The table below lists the effective electron mass and band gap of 6 sheets that contain sulfur, calculated with SCAN in VASP. All crystal structures had first been relaxed with r2SCAN+D3(BJ), and the calculations were then carried out on those structures.

```
crystal             form  electron mass (mₑ)  band gap (eV)
Bi2Sb2Te5S      2 layers                 0.1            0.5
WS2             2 layers                 0.3            1.5
W2MoS6          2 layers                 0.4            1.3
WMoSe2S2        2 layers                 0.4            0.9
MoSeS       single layer                 0.5            1.7
HfPt2S6     single layer                 1.0            1.9
```

In most cases, a crystal with a larger effective electron mass also has a larger band gap, though this should be read as a tendency rather than a strict rule. Looking closely, WMoSe2S2 and WS2 do not fit the pattern. The effective electron mass is 0.4 mₑ for WMoSe2S2 and 0.3 mₑ for WS2, while the band gap is 0.9 eV for WMoSe2S2 and 1.5 eV for WS2, so the band gap of WMoSe2S2 is smaller. The band gap is largest for HfPt2S6, where it reaches 1.9 eV, and smallest for Bi2Sb2Te5S, where it comes to 0.5 eV.